Calculated Poisson's ratio and Young's modulus of crystals that contain oxygen

The table below lists the Poisson's ratio and Young's modulus of 10 crystals that contain oxygen, all of which were calculated with SevenNet-l3i5 in SevenNet 0.13.0.

| crystal | structure | Poisson's ratio | Young's modulus (GPa) |
|---|---|---|---|
| W3SeO12 | R-3 | 0.059 | 203 |
| Ba2HfPbO6 | Fm-3m | 0.274 | 186 |
| Ba2VInO6 | Fm-3m | 0.285 | 177 |
| MgZnGe4O10 | Amm2 | 0.321 | 174 |
| W3Ge2SnO15 | Cm | 0.310 | 171 |
| Mg4SnPbO8 | F-43m | 0.318 | 133 |
| LuScTi2O7 | C2/m | 0.348 | 119 |
| NaLiCu2O4 | P-1 | 0.298 | 81 |
| CaIrS2O | Cmcm | 0.323 | 80 |
| BaSrCu4O4 | I-4m2 | 0.350 | 63 |

- The two ends of the range of Poisson's ratio are BaSrCu4O4, with the highest Poisson's ratio of 0.350, and W3SeO12, with the lowest Poisson's ratio of 0.059.
- In most cases, the crystals with a higher Poisson's ratio are the ones whose Young's modulus is lower, so the two properties tend to change in opposite directions.
- An example that breaks the trend is MgZnGe4O10, whose Poisson's ratio of 0.321 is higher than the 0.298 of NaLiCu2O4, but whose Young's modulus of 174 GPa is higher than the 81 GPa of NaLiCu2O4.
- MgZnGe4O10 and CaIrS2O have nearly the same Poisson's ratio (0.321 and 0.323), but their Young's modulus differs clearly, being 174 GPa for MgZnGe4O10 and 80 GPa for CaIrS2O.